Calculations with PET-OMat-S+D3(BJ) in UPET 0.3.1 supplied the formation energy and volume per atom shown here for 11 crystals that contain iodine. Mean atomic mass is not a calculated result but follows from the chemical formula.

| crystal | structure | formation energy (eV/atom) | volume per atom (Å³) | mean atomic mass (u) |
|---|---|---|---|---|
| Be2PI | P3m1 | -0.250 | 19.6 | 44.0 |
| BiSbS2I2 | Pmc2_1 | -0.588 | 29.4 | 108.1 |
| MgSn2I3Br3 | P-31m | -1.079 | 34.5 | 98.0 |
| MgB2I8 | P-3m1 | -0.400 | 38.7 | 96.5 |
| CsRbSiI5Br | Imm2 | -1.183 | 39.0 | 106.8 |
| CaI2 | Pnnm | -1.912 | 39.8 | 98.0 |
| In2SbI | P6_3mc | -0.134 | 40.0 | 119.6 |
| LaAsI6 | R3 | -1.163 | 41.1 | 121.9 |
| PbI2 | P3m1 | -0.943 | 41.9 | 153.7 |
| Cs4ZrHfI12 | R-3m | -1.579 | 43.5 | 129.1 |
| SrPbAsI | Pmm2 | -0.696 | 45.5 | 124.2 |

Crystals with a larger volume per atom mostly have a higher mean atomic mass as well, though not without exceptions. CaI2 and BiSbS2I2 run against this tendency: CaI2 has the larger volume per atom of the two (39.8 Å³ against 29.4 Å³), yet its mean atomic mass is lower (98.0 u against 108.1 u).

The comparison of SrPbAsI with PbI2 runs against the tendency too: volume per atom is 45.5 Å³ for SrPbAsI and 41.9 Å³ for PbI2, so SrPbAsI has the larger volume per atom, but mean atomic mass is 124.2 u for SrPbAsI and 153.7 u for PbI2, which makes it lower for SrPbAsI. Among all entries, SrPbAsI shows the largest volume per atom (45.5 Å³) and Be2PI the smallest (19.6 Å³).